## Computed Young's modulus and minimum optical phonon frequency for a set of crystals of space group Imma

The table below gives the Young's modulus and minimum optical phonon frequency for 12 crystals of space group Imma. All values were obtained from MACE-MPA-0 calculations carried out in MACE 0.3.16.

| crystal | Young's modulus (GPa) | min. optical phonon at Γ (cm⁻¹) |
|---|---|---|
| GeSnSe4 | 41.56 | 47 |
| LaMnFe | 48.06 | 59 |
| ReSnS4 | 52.75 | -168 |
| WSnS4 | 57.03 | -154 |
| MgSi2O4 | 108.04 | 114 |
| ZrVMn | 130.40 | 137 |
| ZnCdSnO4 | 131.62 | 56 |
| MgCoGeO4 | 166.80 | 116 |
| TiVMn | 174.98 | 136 |
| HfVMn | 176.85 | 115 |
| ZrTaAl4 | 181.36 | 76 |
| FeCoB2 | 388.65 | 171 |

Of all entries, the Young's modulus is highest for FeCoB2, at 388.65 GPa, and lowest for GeSnSe4, at 41.56 GPa. The minimum optical phonon frequency and the Young's modulus are positively correlated: where the minimum optical phonon frequency is higher, the Young's modulus is usually higher too. For ZrVMn and ZrTaAl4 the trend is reversed: ZrVMn has the higher minimum optical phonon frequency of the two (137 cm⁻¹ against 76 cm⁻¹), while its Young's modulus is lower (130.40 GPa against 181.36 GPa). The 4 crystals that contain tin have a mean Young's modulus of 70.74 GPa, compared with 171.89 GPa for the remaining crystals. Negative values in the phonon table should be read as imaginary frequencies. Their presence shows that the structure, as given, is not dynamically stable.